Point defects in crystals that contain indium: gap between filled and empty levels and maximum atomic spin moment

For 7 point defects in crystals that contain indium, the gap between filled and empty levels and maximum atomic spin moment were calculated with LDA, using GPAW. The results are given in the following table. The calculations used structures that had previously been relaxed with PBEsol.

```json
[
  {"crystal": "In2Si2O7", "crystal structure": "C2/m", "defect": "Bi-doped, cell of 33 atoms", "gap between filled and empty levels (eV)": 0.14, "max. spin moment of an atom (μB)": 0.17},
  {"crystal": "GaInN2", "crystal structure": "P3m1", "defect": "In vacancy (site 1 of 3), cell of 35 atoms", "gap between filled and empty levels (eV)": 0.00, "max. spin moment of an atom (μB)": 0.26},
  {"crystal": "GaInCu2Se4", "crystal structure": "I-4", "defect": "Ni-doped, cell of 32 atoms", "gap between filled and empty levels (eV)": 0.00, "max. spin moment of an atom (μB)": 0.61},
  {"crystal": "Al2Ga3InN6", "crystal structure": "P3m1", "defect": "Mn-doped, cell of 36 atoms", "gap between filled and empty levels (eV)": 0.11, "max. spin moment of an atom (μB)": 3.35},
  {"crystal": "Al2GaInO6", "crystal structure": "Cm", "defect": "Al vacancy (6-fold site), cell of 29 atoms", "gap between filled and empty levels (eV)": 0.00, "max. spin moment of an atom (μB)": 0.39},
  {"crystal": "InF3", "crystal structure": "R-3c", "defect": "Pb-doped, −1.5% biaxial strain in the (0001) plane, cell of 32 atoms", "gap between filled and empty levels (eV)": 0.04, "max. spin moment of an atom (μB)": 0.27},
  {"crystal": "GaInO3", "crystal structure": "Cm", "defect": "In vacancy (4-fold site), cell of 29 atoms", "gap between filled and empty levels (eV)": 0.03, "max. spin moment of an atom (μB)": 0.46}
]
```

Ordering the crystals by maximum atomic spin moment did not bring their gap between filled and empty levels into any evident pattern.